Calculations with PET-MAD-S 1.6 in UPET 0.3.1 were carried out for 13 crystals that contain scandium, and the resulting maximum zone-centre phonon frequency without LO shift, formation energy and volume per atom are tabulated below.

| crystal | structure | max. phonon at Γ, no LO shift (cm⁻¹) | formation energy (eV/atom) | volume per atom (Å³) |
|---|---|---|---|---|
| ScAl2GaN4 | P2/m | 754.6 | -1.309 | 9.266 |
| Sc4Al2InN7 | I4mm | 793.3 | -1.569 | 10.728 |
| Sc3TiN4 | Pm-3m | 545.6 | -2.147 | 10.791 |
| Y2ScBN4 | P2/m | 691.6 | -0.967 | 12.179 |
| ScGa2In3N6 | Cm | 657.7 | -0.562 | 13.915 |
| Sc3GaIn2N6 | Cm | 670.4 | -1.100 | 14.138 |
| La3Sc3Zn2C2 | P-4m2 | 519.1 | -0.273 | 22.363 |
| Sc2PCl3 | P4/mmm | 279.9 | -1.911 | 22.865 |
| Sc2GeTe | R-3m | 250.1 | -1.197 | 23.331 |
| ScSb | rock salt | 202.0 | -1.128 | 25.601 |
| ScPbBiTe4 | I-4m2 | 230.2 | -0.622 | 34.910 |
| MgScTe2I | I-4m2 | 275.7 | -1.090 | 34.995 |
| Ba6NaSc | P-6m2 | 110.1 | 0.201 | 51.982 |

The largest volume per atom in the table is found for Ba6NaSc, at 51.982 Å³, and the smallest volume per atom for ScAl2GaN4, at 9.266 Å³. On the whole, a larger volume per atom is accompanied by a lower maximum zone-centre phonon frequency without LO shift, though some exceptions occur.

An exception to this is found in Sc3GaIn2N6 and Sc3TiN4. The volume per atom of Sc3GaIn2N6 is larger (14.138 Å³ against 10.791 Å³), yet its maximum zone-centre phonon frequency without LO shift is higher, at 670.4 cm⁻¹ compared with 545.6 cm⁻¹. Another case of this kind is found when MgScTe2I is compared with ScSb. The larger volume per atom belongs to MgScTe2I (34.995 Å³ versus 25.601 Å³), but a maximum zone-centre phonon frequency without LO shift of 275.7 cm⁻¹ is obtained for it, which is higher than the 202.0 cm⁻¹ of ScSb. If the crystals that contain nitrogen are taken separately, 6 in number, their mean volume per atom is found to be 11.836 Å³, compared with 30.864 Å³ for the remainder.